# Data set of mean nearest-neighbour distance and formation energy for crystals that contain palladium

Each row of the table is one of 9 crystals that contain palladium, and the columns give the mean nearest-neighbour distance and formation energy. All values come from calculations with MACE-MPA-0, run in MACE.

| crystal | mean nearest-neighbour distance (Å) | formation energy (eV/atom) |
|---|---|---|
| SrPd2SbAs (I4mm) | 2.77 | −0.76 |
| CoPd (C2/m) | 2.55 | 0.05 |
| LiGaPdCl6 (P-31c) | 2.44 | −1.03 |
| MnFePdPt (P4mm) | 2.67 | −0.17 |
| FeCo2Ni2Pd3 (Pm) | 2.55 | 0.02 |
| Ni9PdPt2 (P4/mmm) | 2.58 | −0.03 |
| Pd6SiGe2 (P3) | 2.50 | −0.59 |
| Co2PdIrSi8 (P2/m) | 2.33 | −0.41 |
| PdRh7Mo (Imm2) | 2.67 | −0.09 |

There is no clear connection between the formation energy and the mean nearest-neighbour distance among these crystals. Of all crystals in the table, CoPd has the highest formation energy (0.05 eV/atom) and LiGaPdCl6 the lowest (−1.03 eV/atom). Averaged over the 3 crystals that contain cobalt, the formation energy is −0.11 eV/atom. For the remaining crystals the mean is −0.45 eV/atom.